Here you will find 9 crystals of space group F-43m that contain oxygen, each with its band gap, lattice parameter a and effective electron mass as calculated in VASP at the PBE+U level.

| crystal | band gap (eV) | a (Å) | electron mass (mₑ) |
|---|---|---|---|
| BaMgZrTiO6 | 1.336 | 8.132 | 0.341 |
| GeSnO4 | 1.689 | 8.496 | 0.271 |
| BaZrTiSnO6 | 2.520 | 8.208 | 0.684 |
| BaCaZrTiO6 | 2.593 | 8.167 | 0.624 |
| BaTiSnPbO6 | 2.724 | 8.164 | 0.438 |
| BaSrTiSnO6 | 2.738 | 8.173 | 0.487 |
| GeCO4 | 2.750 | 7.203 | 0.526 |
| SiGeO4 | 3.787 | 7.772 | 0.469 |
| TiGeO4 | 4.046 | 8.340 | 1.905 |

The lattice parameter a does not follow the band gap in any clear way here. Not every crystal here has necessarily been made. Calculations like these cannot tell which ones can be, and some exist only on paper.